Density of states near the Fermi level and mean nearest-neighbour distance of crystals that contain platinum

This table holds density of states near the Fermi level and mean nearest-neighbour distance for 8 crystals that contain platinum, all calculated in SIESTA 5.4.2 at the LDA level.

```
crystal,structure,DOS within 0.2 eV of the Fermi level (states/eV per atom),mean nearest-neighbour distance (Å)
Ni3PtSi2Ge2,Pm,0.3,2.31
PtIr3Si3Ge,Pm,0.2,2.40
Al4CuPt,P4/mmm,0.4,2.51
Al3NiPtRu,P4mm,0.3,2.52
PdPtTe2Se2,P2/m,0.4,2.59
PtSi,CsCl type,0.3,2.63
AuPt,WC type,0.5,2.77
ScPt,CsCl type,0.6,2.79
```

Density of states near the Fermi level ranges from 0.2 states/eV per atom for PtIr3Si3Ge to 0.6 states/eV per atom for ScPt. Crystals with a larger mean nearest-neighbour distance mostly have a higher density of states near the Fermi level as well. PtSi and Al4CuPt go against this tendency. PtSi has the larger mean nearest-neighbour distance (2.63 Å against 2.51 Å), yet its density of states near the Fermi level is lower: 0.3 states/eV per atom against 0.4 states/eV per atom.